We computed change in volume per atom and distance to the site's neighbours with MACE-MPA-0 in MACE 0.3.16 for 12 point defects in crystals that contain germanium, and the table gives the results.

| crystal | crystal structure | defect | change in volume (%) | mean distance to neighbours (Å) |
|---|---|---|---|---|
| La2MgGeO6 | R-3 | Sb-doped, cell of 70 atoms | 1.21 | 1.99 |
| Si5GeC4 | Cm | As-doped, cell of 30 atoms | 4.84 | 2.30 |
| AlCuGeSe4 | I-4 | Zn-doped, cell of 35 atoms | 0.04 | 2.48 |
| Si3Ge2C | P3m1 | 5.56% Sb | 1.96 | 2.53 |
| PdGe | Pnma | Al-doped, cell of 32 atoms | -0.50 | 2.67 |
| MoSiGe | I4mm | 11.1% W | -0.03 | 2.68 |
| Al3Pd4Ge | R3 | Sn-doped, cell of 32 atoms | 1.30 | 2.70 |
| SiGe2Sn | R3m | 25% Bi | 1.40 | 2.71 |
| TiSiGe | Fdd2 | 12.5% Zr | 1.83 | 2.80 |
| TiNbSiGe | Cm | Mn-doped, cell of 32 atoms | -0.47 | 2.87 |
| Ge4SnTe5 | Cm | 20% Bi | 0.91 | 3.12 |
| Sc2GeTe4 | I-4m2 | 25% Pb | 5.15 | 3.17 |

Knowing the change in volume per atom of a crystal here tells you little about its distance to the site's neighbours. Of all entries, Sc2GeTe4 with 25% Pb has the largest change in volume per atom, at 5.15 %, and Al-doped PdGe the smallest, at -0.50 %.